### Calculated formation energy, maximum zone-centre phonon frequency without LO shift and mean nearest-neighbour distance for crystals that contain indium

The following table gives calculated formation energy, maximum zone-centre phonon frequency without LO shift and mean nearest-neighbour distance for 14 crystals that contain indium. The calculations used PBEsol and were carried out with SIESTA.

| crystal | formation energy (eV/atom) | max. phonon at Γ, no LO shift (cm⁻¹) | mean nearest-neighbour distance (Å) |
|---|---|---|---|
| AlInO3 (R-3c) | -2.43 | 711.4 | 1.948 |
| ScInBi2O6 (R-3) | -2.02 | 640.6 | 2.176 |
| CsRbInAgCl6 (F-43m) | -1.65 | 291.5 | 2.768 |
| LiInO2 (P4/mmm) | -1.47 | 658.8 | 2.013 |
| Y2GaInN4 (P-42m) | -1.00 | 598.9 | 2.098 |
| InRh (CsCl type) | -0.40 | 181.1 | 2.776 |
| GaInAsP (Pmm2) | -0.25 | 321.9 | 2.464 |
| In2Au (antifluorite) | -0.20 | 133.3 | 2.844 |
| GaInAsN (Pmm2) | -0.09 | 439.2 | 2.192 |
| InRuSn4 (I4/mcm) | -0.06 | 170.7 | 2.892 |
| KGaIn2 (F-43m) | -0.01 | 166.8 | 3.230 |
| In6Se (R-3m) | 0.06 | 204.2 | 2.696 |
| MgInSb (half-Heusler) | 0.08 | 159.5 | 3.051 |
| LiInC12 (P6/mmm) | 0.17 | 1470.3 | 1.647 |

The maximum zone-centre phonon frequency without LO shift ranges from 133.3 cm⁻¹ for In2Au to 1470.3 cm⁻¹ for LiInC12. A larger mean nearest-neighbour distance goes, for most of the crystals, with a lower maximum zone-centre phonon frequency without LO shift. One case that departs from this is KGaIn2, whose mean nearest-neighbour distance of 3.230 Å exceeds the 2.844 Å of In2Au, while its maximum zone-centre phonon frequency without LO shift of 166.8 cm⁻¹ is higher than the 133.3 cm⁻¹ of In2Au.